The table lists Debye temperature and formation energy for 10 crystals of two elements. All values were calculated with HSE06 in the unnamed plane-wave code.

```
crystal               elastic Debye temperature (K)  formation energy (eV/atom)
Be2C (antifluorite)                         1721.45                     -0.3169
Al3Co (P6_3/mmc)                             586.59                     -0.3060
V2Al (I4/mmm)                                623.82                     -0.2767
TaV2 (cubic Laves)                           138.06                     -0.1691
VMo3 (Immm)                                  477.69                     -0.1219
NbMo3 (Fm-3m)                                450.00                     -0.0918
TaGe (rock salt)                             321.28                      0.0630
Zn2Si (antifluorite)                         332.01                      0.1216
CoGe2 (I4/mmm)                               318.17                      0.4239
Au4W (I4/m)                                  180.01                      0.5185
```

At the top of the range is Au4W, with the highest formation energy: 0.5185 eV/atom. At the bottom is Be2C, with -0.3169 eV/atom. Debye temperature and formation energy tend to move in opposite directions. Where the Debye temperature is higher, the formation energy is mostly lower. One exception is Zn2Si compared with TaV2. The Debye temperature of Zn2Si is higher (332.01 K against 138.06 K). Its formation energy, 0.1216 eV/atom, is still higher than the -0.1691 eV/atom of TaV2. Compare TaGe with CoGe2. Their Debye temperature values, 321.28 K and 318.17 K, nearly match. Their formation energy values, 0.0630 eV/atom and 0.4239 eV/atom, clearly do not.